For 10 films that contain tellurium, the surface energy and mean nearest-neighbour distance given below were calculated with PET-MAD-S 1.6 using UPET 0.3.1.

| crystal | crystal structure | film | surface energy (J/m²) | mean nearest-neighbour distance (Å) |
|---|---|---|---|---|
| GeSnSb2Te5(010) | Cm | 6.2 Å | 0.09 | 2.811 |
| FeTe2(001) | Pnnm | 3.9 Å | 0.79 | 2.403 |
| CoTe2(010) | Pnnm | 18.6 Å | 0.37 | 2.532 |
| Ga2GeTe(110) | I-42d | 16.8 Å | 0.61 | 2.503 |
| Cd3Te2Se(11-20) | P3m1 | 9.2 Å | 0.28 | 2.703 |
| Mg4TeSeS2(11-20) | P3m1 | 8.4 Å | 0.43 | 2.459 |
| Cd2TeSe(100) | P4/nmm | 6.2 Å | 0.53 | 2.717 |
| PdTe2(10-10) | CdI2 type | 7.1 Å | 0.24 | 2.670 |
| In2TeS(100) | Pmn2_1 | 6.4 Å | 0.40 | 2.615 |
| InAuTe2(11-20) | P3m1 | 4.5 Å | 0.15 | 2.679 |

A larger mean nearest-neighbour distance tends to go with a lower surface energy in this table. For Cd2TeSe(100) and CoTe2(010), the mean nearest-neighbour distance is 2.717 Å and 2.532 Å, and the surface energy is 0.53 J/m² and 0.37 J/m². Here the crystal with the larger mean nearest-neighbour distance has the higher surface energy, against the tendency. FeTe2(001) has the highest surface energy in the table, 0.79 J/m², and GeSnSb2Te5(010) the lowest, 0.09 J/m².